### Crystals of space group R-3 that contain oxygen: minimum direct gap and formation energy

Below are 8 crystals of space group R-3 that contain oxygen. The minimum direct gap and formation energy shown for them are optB88-vdW results from SIESTA.

```
crystal	minimum direct gap (eV)	formation energy (eV/atom)
MgGeO3	3.42	-2.326
CaTiO3	3.67	-3.546
SiSn3O8	0.70	-1.953
Li2MoGeO6	2.38	-2.125
CdTiO3	3.05	-2.635
LiBiO3	0.84	-1.299
NaBiO3	0.90	-1.272
TiZnO3	3.14	-2.771
```

Now compare the minimum direct gap with the formation energy. Crystals whose minimum direct gap is larger mostly have a lower formation energy. This is a tendency, not a strict rule. NaBiO3 and SiSn3O8 break the pattern. The minimum direct gap of NaBiO3 is larger: 0.90 eV against 0.70 eV. But its formation energy is higher: -1.272 eV/atom against -1.953 eV/atom. In the table, NaBiO3 has the highest formation energy. That value is -1.272 eV/atom. At the other end sits CaTiO3, with -3.546 eV/atom. Look at the 3 crystals that contain titanium. On average their formation energy is -2.984 eV/atom. For the rest it is -1.795 eV/atom.